Crystals that contain oxygen: band gap, density and effective electron mass

The band gap, density and effective electron mass shown for these 8 crystals that contain oxygen come from PBE calculations run in VASP.

```
crystal      structure  band gap (eV)  density (g/cm³)  electron mass (mₑ)
K2SeO            P-6m2           0.42             2.62                 1.7
ZrTiPb2O6         Imm2           2.44             7.76                 0.9
NaLaHf2O6         Cmmm           2.94             7.53                 0.9
RbScO2        P6_3/mmc           3.46             4.48                 0.7
Al2Ga5BiO12         R3           1.90             6.35                 0.5
Sr2MnHgO4       P4/mmm           0.59             5.81                 0.4
LaHf2CuO6       P4/mmm           0.80             7.96                 0.4
ZnGeO2            Cmmm           0.64             4.56                 0.4
```

Sorting the table by effective electron mass leaves the density without a clear pattern.